Point defects in crystals that contain aluminium and their computed maximum atomic spin moment and gap between filled and empty levels

Calculations with r2SCAN+rVV10 in VASP supply the maximum atomic spin moment and gap between filled and empty levels of 13 point defects in crystals that contain aluminium, and the table collects the results. The structures used here were not relaxed with the same method but had been relaxed beforehand with PBEsol.

| crystal | crystal structure | defect | max. spin moment of an atom (μB) | gap between filled and empty levels (eV) |
|---|---|---|---|---|
| AlGa4Sb5 | R3m | Ga vacancy (site 2 of 4), cell of 29 atoms | 0.12 | 0.0 |
| AlGaO3 | – | Zn-doped, sheet, cell of 35 atoms | 0.13 | 0.0 |
| Al2B3N5 | Cm | N vacancy (site 1 of 5), cell of 29 atoms | 0.17 | 0.5 |
| Al2AsP | R3m | Al-on-As antisite, +1.2% biaxial strain in the (0001) plane, cell of 28 atoms | 0.17 | 0.3 |
| Al5GaN6 | P31m | 20% Cd | 0.18 | 0.0 |
| AlBiO3 | R3c | Hg-doped, cell of 40 atoms | 0.19 | 0.4 |
| AlN | wurtzite | Ge-doped, −0.5% biaxial strain in the (0001) plane, cell of 36 atoms | 0.19 | 0.0 |
| Zn3Al2S6 | R3 | In-doped, cell of 33 atoms | 0.27 | 0.3 |
| AlInCdO4 | R3m | In vacancy, cell of 27 atoms | 0.40 | 0.0 |
| AlF3 | R-3c | Al vacancy, cell of 31 atoms | 0.41 | 0.2 |
| Al4Bi2O9 | Pbam | Bi vacancy, cell of 29 atoms | 0.48 | 0.0 |
| AlGa2InO6 | R3 | In vacancy, cell of 39 atoms | 0.50 | 0.2 |
| Al2CoO4 | spinel | Co vacancy, cell of 27 atoms | 2.96 | 0.0 |

Of all the crystals in the table, the Co vacancy in Al2CoO4 has the largest maximum atomic spin moment, at 2.96 μB, whereas the Ga vacancy in AlGa4Sb5 has the smallest maximum atomic spin moment, at 0.12 μB. In this table, the maximum atomic spin moment and the gap between filled and empty levels show no clear relation to each other.